For 13 crystals of space group I4/mmm, the Fermi velocity and volume per atom were calculated in VASP with r2SCAN+rVV10. The results are tabulated here. The column of mean atomic mass comes from the chemical formula alone.

| crystal | mean Fermi velocity (×10⁵ m/s) | volume per atom (Å³) | mean atomic mass (u) |
|---|---|---|---|
| NiCu2 | 4.9 | 10.953 | 62 |
| Co2Pd | 4.2 | 12.237 | 75 |
| WP2 | 7.4 | 13.600 | 82 |
| TiAl3 | 5.0 | 15.566 | 32 |
| AuPt2 | 3.7 | 15.901 | 196 |
| HfAl3 | 6.9 | 16.922 | 65 |
| Nb2W | 5.5 | 17.111 | 123 |
| Au | 14.6 | 17.528 | 197 |
| Hf2Pd | 5.1 | 19.008 | 154 |
| Hf2Au | 5.6 | 20.016 | 185 |
| YAu2 | 6.9 | 20.622 | 161 |
| In | 15.9 | 25.770 | 115 |
| Sn | 16.4 | 26.406 | 119 |

The largest volume per atom belongs to Sn, at 26.406 Å³. The smallest volume per atom belongs to NiCu2, at 10.953 Å³. In most cases, the Fermi velocity is higher where the volume per atom is larger. Hf2Pd runs against this: its volume per atom is larger than that of WP2 (19.008 Å³ against 13.600 Å³), yet its Fermi velocity is lower (5.1 ×10⁵ m/s against 7.4 ×10⁵ m/s).